Crystals of space group R-3: elastic constant C13, electronic permittivity and density

The table lists the elastic constant C13, electronic permittivity and density of 14 crystals of space group R-3, calculated with PBEsol in VASP.

| crystal | C13 (GPa) | electronic relative permittivity | density (g/cm³) |
|---|---|---|---|
| Li2MgC2O6 | 3.55 | 2.7 | 2.6 |
| LiBrF6 | 4.17 | 2.3 | 2.8 |
| NaPF6 | 9.15 | 1.8 | 2.6 |
| LiPF6 | 15.15 | 1.9 | 2.9 |
| NaNbO3 | 31.41 | 4.0 | 4.3 |
| CsAlC2O6 | 38.49 | 2.7 | 3.6 |
| KAlC2O6 | 38.82 | 2.6 | 2.7 |
| RbAlC2O6 | 39.38 | 2.6 | 3.2 |
| La2TiPbO6 | 43.47 | 6.4 | 7.1 |
| Y2ScAlO6 | 60.50 | 4.5 | 5.1 |
| MgHfB2O6 | 84.38 | 3.5 | 5.5 |
| MgZrB2O6 | 85.01 | 3.6 | 3.9 |
| ZnSnO3 | 100.11 | 4.8 | 6.7 |
| HfZnO3 | 102.79 | 4.7 | 8.5 |

As a rule, where the elastic constant C13 is higher, the density is higher too. Against this tendency, RbAlC2O6 has a higher elastic constant C13 than NaNbO3 (39.38 GPa against 31.41 GPa) and yet a lower density (3.2 g/cm³ against 4.3 g/cm³). One more counterexample is given by MgZrB2O6 and La2TiPbO6. The elastic constant C13 of MgZrB2O6, 85.01 GPa, is higher than the 43.47 GPa of La2TiPbO6, yet the density of MgZrB2O6, 3.9 g/cm³, is lower than the 7.1 g/cm³ of La2TiPbO6. Averaged over the 3 crystals that contain lithium, the elastic constant C13 is 7.62 GPa, against 57.59 GPa for the others. The series KAlC2O6 38.82 GPa, RbAlC2O6 39.38 GPa, CsAlC2O6 38.49 GPa replaces one element by the next in its group, yet the elastic constant C13 follows no single direction. At 102.79 GPa, the elastic constant C13 of HfZnO3 is the highest in the table. At 3.55 GPa, that of Li2MgC2O6 is the lowest.